Using CP2K 2026.2 and optB88-vdW, we calculated the density and volume per atom for 7 crystals of space group P-62m, and the table shows the results. Unlike the other properties, the mean atomic mass needs no calculation beyond simple arithmetic, since it comes straight from the formula.

```
crystal       density (g/cm³)  mean atomic mass (u)  volume per atom (Å³)
NiPdAs                   9.19                 80.01                 14.45
V6As5P                   6.43                 59.27                 15.32
AlGa2B3As3N3             3.90                 38.80                 16.52
Al2GaB3As3N3             3.58                 35.24                 16.35
LiYSi                    3.43                 41.31                 20.02
KTe                      3.22                 83.35                 42.99
KSe                      2.85                 59.03                 34.45
```

No crystal in the table exceeds the volume per atom of KTe, at 42.99 Å³, and none falls below that of NiPdAs, at 14.45 Å³. Crystals with a higher density tend to have a smaller volume per atom, though not in every case. AlGa2B3As3N3 and Al2GaB3As3N3 go against this trend. AlGa2B3As3N3 has the higher density (3.90 g/cm³ against 3.58 g/cm³), yet its volume per atom is larger, at 16.52 Å³ against 16.35 Å³. At first glance AlGa2B3As3N3 should be the less dense crystal, since its volume per atom is larger than that of Al2GaB3As3N3. But its atoms are heavier on average: 38.80 u compared with 35.24 u. Because density is mean atomic mass over volume per atom, that difference in mass is what puts AlGa2B3As3N3 ahead.